Using VASP, we computed the electron affinity and ionisation energy of 12 sheets that contain selenium at the r2SCAN+rVV10 level. The results are listed in the table. The structures entering the calculations were taken from an earlier relaxation with PBE+D3(BJ).

```
crystal            form  electron affinity (eV)  ionisation energy (eV)
GaSe           3 layers                   3.912                     5.6
WSe2           4 layers                   3.921                     5.0
Al2SeS     single layer                   3.941                     6.3
MoSe2          5 layers                   4.229                     5.1
GaInSe2        2 layers                   4.263                     5.8
BiSbTeSe2      2 layers                   4.706                     5.5
HfSe2      single layer                   4.983                     5.8
HfSeS          2 layers                   5.115                     6.1
Hf2SeS3        2 layers                   5.155                     6.2
ZrSnSe3S   single layer                   5.253                     6.3
TiSeS      single layer                   5.733                     6.5
HfSn3Se8       3 layers                   5.775                     6.3
```

A higher ionisation energy is, for most of the crystals, accompanied by a larger electron affinity. For Al2SeS and HfSe2 the trend is reversed: Al2SeS has the higher ionisation energy of the two (6.3 eV against 5.8 eV), while its electron affinity is smaller (3.941 eV against 4.983 eV). Averaged over the 4 crystals that contain hafnium, the electron affinity is 5.257 eV, against 4.495 eV for the others. Of all entries, the electron affinity is largest for HfSn3Se8, at 5.775 eV, and smallest for GaSe, at 3.912 eV.